## A comparison of band gap and density in crystals that contain sulfur

Using SIESTA with PW91, the band gap and density were calculated for 13 crystals that contain sulfur, and the results are collected in the table below.

| crystal | structure | band gap (eV) | density (g/cm³) |
|---|---|---|---|
| ScS | rock salt | 0.000 | 3.61 |
| CdHgSeS | P3m1 | 0.000 | 6.12 |
| LaTiSO2 | P4/mmm | 0.000 | 5.42 |
| Sn8Se5S3 | C2/m | 0.000 | 5.48 |
| Ti2P4S | P-6m2 | 0.000 | 2.70 |
| Sr2TiIrS6 | I4/m | 0.000 | 4.80 |
| YS | rock salt | 0.000 | 4.74 |
| LaS | rock salt | 0.000 | 5.51 |
| Rb2K2Se3S3 | Cm | 0.721 | 3.01 |
| Cd7SeS6 | R3m | 0.750 | 4.68 |
| MgZn4SeS4 | R3m | 1.654 | 3.76 |
| Mg8SeS7 | P3m1 | 2.670 | 2.15 |
| NaLiS | half-Heusler | 3.067 | 1.70 |

On the whole, the density tends to be lower where the band gap is larger. An exception is Cd7SeS6: its band gap is larger than that of Ti2P4S (0.750 eV against 0.000 eV), yet its density is higher (4.68 g/cm³ against 2.70 g/cm³).